Calculated density, volume per atom and lattice parameter c of crystals of space group R3c that contain oxygen

Listed below are the density, volume per atom and lattice parameter c of 8 crystals of space group R3c that contain oxygen, as calculated with SevenNet-l3i5 using SevenNet 0.13.0. Mean atomic masses were obtained from the chemical formulas rather than from the calculations.

| crystal | mean atomic mass (u) | density (g/cm³) | volume per atom (Å³) | c (Å) |
|---|---|---|---|---|
| CoNiO3 | 33.1 | 6.0 | 9.197 | 13.185 |
| TiNiO3 | 30.9 | 4.9 | 10.389 | 13.939 |
| TiFeO3 | 30.3 | 4.6 | 10.872 | 13.977 |
| MgHfO3 | 50.2 | 7.2 | 11.601 | 14.286 |
| HfNiO3 | 57.0 | 8.3 | 11.429 | 14.366 |
| HfZnO3 | 58.4 | 8.2 | 11.887 | 14.426 |
| NbCuO3 | 40.9 | 5.9 | 11.519 | 14.435 |
| ZrNiO3 | 39.6 | 5.6 | 11.724 | 14.494 |

With 11.887 Å³, HfZnO3 has the largest volume per atom of all crystals in the table, whereas the volume per atom of CoNiO3 is smallest, at 9.197 Å³. The lattice parameters c and volumes per atom in the table are broadly correlated: crystals with a larger lattice parameter c mostly show a larger volume per atom. An exception to this trend is HfNiO3: its lattice parameter c is larger than that of MgHfO3 (14.366 Å vs 14.286 Å), yet its volume per atom is smaller (11.429 Å³ vs 11.601 Å³). Along the series TiNiO3 10.389 Å³, ZrNiO3 11.724 Å³, HfNiO3 11.429 Å³, in which one element is replaced by the one below it in the same group, the volume per atom does not change monotonically. The mean volume per atom amounts to 11.639 Å³ for the 3 crystals that contain hafnium and to 10.740 Å³ for all other crystals in the table.